# Values of Debye temperature and maximum zone-centre phonon frequency without LO shift in crystals of space group P6_3/mmc

Below you will find 7 crystals of space group P6_3/mmc, each with its Debye temperature and maximum zone-centre phonon frequency without LO shift as calculated in SevenNet with SevenNet-l3i5.

```
crystal	elastic Debye temperature (K)	max. phonon at Γ, no LO shift (cm⁻¹)
Mg2GaInO5	474	630.17
Ti3AlN2	669	570.55
GaInCd2O5	299	544.53
NaCuAs	244	231.26
Fe2Re	439	425.05
Al5Ni2	411	430.62
Nb2Al3C4	628	859.95
```

On the whole, the maximum zone-centre phonon frequency without LO shift goes up with the Debye temperature: where the Debye temperature is higher, the maximum zone-centre phonon frequency without LO shift is mostly higher too. The tendency does not hold for Fe2Re and GaInCd2O5. Although Fe2Re has a higher Debye temperature (439 K against 299 K), its maximum zone-centre phonon frequency without LO shift (425.05 cm⁻¹) is lower than that of GaInCd2O5 (544.53 cm⁻¹). Of the crystals in the table, Nb2Al3C4 has the highest maximum zone-centre phonon frequency without LO shift (859.95 cm⁻¹) and NaCuAs the lowest maximum zone-centre phonon frequency without LO shift (231.26 cm⁻¹).